Effective hole mass and density: crystals that contain germanium

This table holds calculated effective hole mass and density for 11 crystals that contain germanium. The method is r2SCAN, and the program is the unnamed code.

| crystal | hole mass (mₑ) | density (g/cm³) |
|---|---|---|
| SiGeSnN4 (Cm) | 0.7 | 6.277 |
| Ge2C3 (R-3m) | 0.3 | 5.623 |
| GeS2 (P6_222) | 1.3 | 2.594 |
| HfGeO4 (Pmn2_1) | 1.8 | 7.988 |
| Si2GeSnO8 (P2/m) | 1.3 | 5.665 |
| Zn2SiGeSb4 (I-4) | 0.1 | 5.334 |
| ScNbSiGeO8 (I-4m2) | 3.1 | 4.692 |
| Al4GeSb2Se (I-42m) | 0.2 | 3.930 |
| TiMnRhGe (F-43m) | 0.3 | 8.813 |
| CsGeI3 (R3m) | 0.2 | 4.369 |
| HfGeO4 (P-3m1) | 1.6 | 3.485 |

The effective hole mass ranges from 0.1 mₑ for Zn2SiGeSb4 up to 3.1 mₑ for ScNbSiGeO8. No clear link between the effective hole mass and the density shows up in these rows. Of the crystals here, 4 contain oxygen. The effective hole mass averages 2.0 mₑ among them and 0.4 mₑ among the rest.